Crystals that contain tellurium and their density, mean nearest-neighbour distance and formation energy

We used CP2K with LDA to calculate the density, mean nearest-neighbour distance and formation energy of 7 crystals that contain tellurium. The table shows the values.

| crystal | structure | density (g/cm³) | mean nearest-neighbour distance (Å) | formation energy (eV/atom) |
|---|---|---|---|---|
| Mo2TeS3 | P-6m2 | 6.161 | 2.47 | -0.8138 |
| SnPb3Te4 | P4/mmm | 8.185 | 3.15 | -0.3361 |
| InSb3Te4Se2 | R3m | 6.631 | 2.92 | -0.1995 |
| AlBiSb2Te6 | R3m | 6.813 | 2.96 | -0.1945 |
| Sb4Te3Se3 | P2/m | 6.445 | 2.89 | -0.1671 |
| Ge2SnTe3 | P3m1 | 6.471 | 2.88 | -0.1186 |
| Sb2As2Te3S3 | Cm | 5.739 | 2.64 | -0.1100 |

The mean nearest-neighbour distance tends to be larger in crystals whose density is higher. The tendency does not hold for Mo2TeS3 and Sb2As2Te3S3. Although the density of Mo2TeS3 is higher (6.161 g/cm³ against 5.739 g/cm³), its mean nearest-neighbour distance is smaller (2.47 Å against 2.64 Å). LDA usually gives volumes slightly smaller than measured, and so densities slightly too high.